Crystals of four elements: elastic constant C11, elastic constant C44, effective electron mass and Young's modulus

Here we compare 6 crystals of four elements. For each one the table gives the elastic constant C11, elastic constant C44, effective electron mass and Young's modulus. The values come from LDA calculations in VASP.

| crystal | structure | C11 (GPa) | C44 (GPa) | electron mass (mₑ) | Young's modulus (GPa) |
|---|---|---|---|---|---|
| Cs2SnPbI6 | P4/m | 26.1 | 4.6 | 0.12 | 19.02 |
| Zn3Cd2Se2S3 | R3m | 105.2 | 20.8 | 0.11 | 66.94 |
| AlGaSbAs | P3m1 | 117.9 | 28.1 | 0.14 | 90.26 |
| Ca2ZrSnO6 | P4/mmm | 293.1 | 66.8 | 0.37 | 230.52 |
| ScAlBi2O6 | R3 | 272.6 | 67.5 | 0.56 | 176.40 |
| Sc2Al3GaN6 | P3m1 | 513.4 | 145.6 | 0.47 | 412.97 |

The effective electron mass ranges from 0.11 mₑ for Zn3Cd2Se2S3 to 0.56 mₑ for ScAlBi2O6. Crystals with a larger effective electron mass mostly have a higher elastic constant C44 as well.

Zn3Cd2Se2S3 has an effective electron mass of 0.11 mₑ and an elastic constant C44 of 20.8 GPa. Cs2SnPbI6 has a larger effective electron mass, 0.12 mₑ. Its elastic constant C44, 4.6 GPa, is nonetheless lower. This pair goes against the trend. The mean effective electron mass is 0.39 mₑ for the 3 crystals that contain aluminium and 0.20 mₑ for all others.